For 8 crystals of space group Cmcm, we calculated the density, mean nearest-neighbour distance, formation energy and minimum direct gap with AM05, running SIESTA. Here is what came out.

```
crystal   density (g/cm³)  mean nearest-neighbour distance (Å)  formation energy (eV/atom)  minimum direct gap (eV)
MgTi2O5               3.6                               1.8904                      -3.149                      2.9
LiTaO3                5.5                               1.9057                      -2.569                      3.8
Na2SeO4               3.1                               1.8849                      -1.139                      3.1
TlPbI3                6.5                               3.2550                      -0.924                      2.0
CsCu2Br3              4.7                               2.6687                      -0.871                      1.8
InPbI3                5.8                               3.2473                      -0.839                      1.8
NaCu2Br3              3.9                               2.6157                      -0.665                      1.9
AgPbI3                6.6                               3.0859                      -0.614                      1.8
```

Where the formation energy is higher, the minimum direct gap is usually smaller. The trend does not hold for NaCu2Br3 compared with CsCu2Br3. With -0.665 eV/atom against -0.871 eV/atom, NaCu2Br3 has the higher formation energy, but its minimum direct gap of 1.9 eV is larger than that of CsCu2Br3, which is 1.8 eV. The mean minimum direct gap is 3.3 eV among the 3 crystals that contain oxygen and 1.9 eV among those that don't.